Using VASP with MS2, we obtained the density and volume per atom of 15 crystals of space group P6_3/mmc, listed in the table below. The mean atomic mass is not a result of the calculations. It follows directly from the formula.

| crystal | density (g/cm³) | mean atomic mass (u) | volume per atom (Å³) |
|---|---|---|---|
| La | 6.451 | 138.91 | 35.8 |
| PbS | 6.184 | 119.63 | 32.1 |
| SnO2 | 2.872 | 50.24 | 29.0 |
| Na3Sb | 2.778 | 47.68 | 28.5 |
| BaO | 5.198 | 76.66 | 24.5 |
| Ge | 5.250 | 72.63 | 23.0 |
| LaInPd2 | 8.950 | 116.64 | 21.6 |
| Si | 2.331 | 28.09 | 20.0 |
| Li3As | 2.542 | 23.94 | 15.6 |
| Ta2AlC | 11.774 | 100.22 | 14.1 |
| Ti2AlC | 4.051 | 33.68 | 13.8 |
| AlW2C | 13.085 | 101.67 | 12.9 |
| Cr2AlC | 5.476 | 35.75 | 10.8 |
| MgMoN2 | 6.407 | 37.07 | 9.6 |
| MgVN2 | 4.716 | 25.82 | 9.1 |

The density and the mean atomic mass tend to move together. Where the density is higher, the mean atomic mass is mostly higher too. An exception appears between MgMoN2 (density 6.407 g/cm³, mean atomic mass 37.07 u) and BaO (density 5.198 g/cm³, mean atomic mass 76.66 u). The density is higher for MgMoN2, but its mean atomic mass is lower. The atoms of BaO are heavier than those of MgMoN2, yet BaO has the lower density. This follows from its larger volume per atom, 24.5 Å³ compared with 9.6 Å³. Another exception appears for Ta2AlC and PbS. The density of Ta2AlC is higher (11.774 g/cm³ against 6.184 g/cm³), while its mean atomic mass of 100.22 u is lower than the 119.63 u of PbS. Despite its heavier atoms, PbS has a lower density than Ta2AlC, because each atom in PbS occupies 32.1 Å³ while each atom in Ta2AlC occupies 14.1 Å³. La and MgMoN2 nearly match in density (6.451 g/cm³ and 6.407 g/cm³). In mean atomic mass they are clearly apart, with 138.91 u for La and 37.07 u for MgMoN2. AlW2C reaches the highest density in the table (13.085 g/cm³), while Si has the lowest (2.331 g/cm³). Crystals that contain carbon (4 in the table) reach a mean density of 8.597 g/cm³, compared with 4.880 g/cm³ for the rest.